# A table of crystals of space group Imma that contain nitrogen with their volume per atom, formation energy and density

We calculated the volume per atom, formation energy and density of 7 crystals of space group Imma that contain nitrogen with PBEsol in VASP, and the table collects the results.

| crystal | volume per atom (Å³) | formation energy (eV/atom) | density (g/cm³) |
|---|---|---|---|
| SiPb2N4 | 12.86 | 0.3540 | 9.20 |
| Nb2CN | 10.79 | -0.9505 | 8.15 |
| VMoN | 11.02 | -0.7558 | 8.08 |
| Zr3TiN4 | 11.27 | -1.9209 | 6.95 |
| ScGa2InN4 | 10.65 | -0.5260 | 6.92 |
| ZrTi3N4 | 10.03 | -1.8975 | 6.02 |
| Si2GeN4 | 8.85 | -0.7768 | 4.96 |

Of all entries, SiPb2N4 has the largest volume per atom (12.86 Å³) and Si2GeN4 has the smallest (8.85 Å³). The volume per atom and the density tend to rise together: a larger volume per atom usually means a higher density. For Zr3TiN4 and Nb2CN, the volume per atom is 11.27 Å³ and 10.79 Å³, and the density is 6.95 g/cm³ and 8.15 g/cm³. Here the crystal with the larger volume per atom has the lower density, against the tendency. To obtain density, divide the mean atomic mass by the volume per atom. If the mass is in u and the volume in Å³, the result times 1.6605 is the density in g/cm³.